## Results for crystals of space group P2/m: density of states near the Fermi level, volume per atom and lattice parameter b

The table lists the density of states near the Fermi level, volume per atom and lattice parameter b of 9 crystals of space group P2/m, all calculated with r2SCAN+rVV10 in the unnamed code.

| crystal | DOS within 0.2 eV of the Fermi level (states/eV per atom) | volume per atom (Å³) | b (Å) |
|---|---|---|---|
| TaSnTe4 | 0.4 | 30.806 | 3.816 |
| HfPdTe4 | 0.4 | 28.429 | 4.017 |
| TaMoTe4 | 0.5 | 26.702 | 3.620 |
| PtWTe4 | 0.5 | 26.266 | 3.769 |
| PtWSe4 | 0.5 | 21.803 | 3.545 |
| PtWS4 | 0.4 | 19.125 | 3.411 |
| TiTaAg2 | 0.8 | 16.982 | 2.821 |
| TiTaRu2 | 0.7 | 15.452 | 2.955 |
| TiTaNb2C4 | 0.3 | 10.899 | 3.134 |

The lattice parameter b is largest for HfPdTe4 at 4.017 Å and smallest for TiTaAg2 at 2.821 Å. The volume per atom and the lattice parameter b tend to move together. Where the volume per atom is larger, the lattice parameter b is mostly larger too. Compare TiTaAg2 and TiTaNb2C4: the volume per atom is 16.982 Å³ for TiTaAg2 and 10.899 Å³ for TiTaNb2C4, while the lattice parameter b is 2.821 Å and 3.134 Å. Against the tendency, the lattice parameter b of TiTaAg2 is smaller.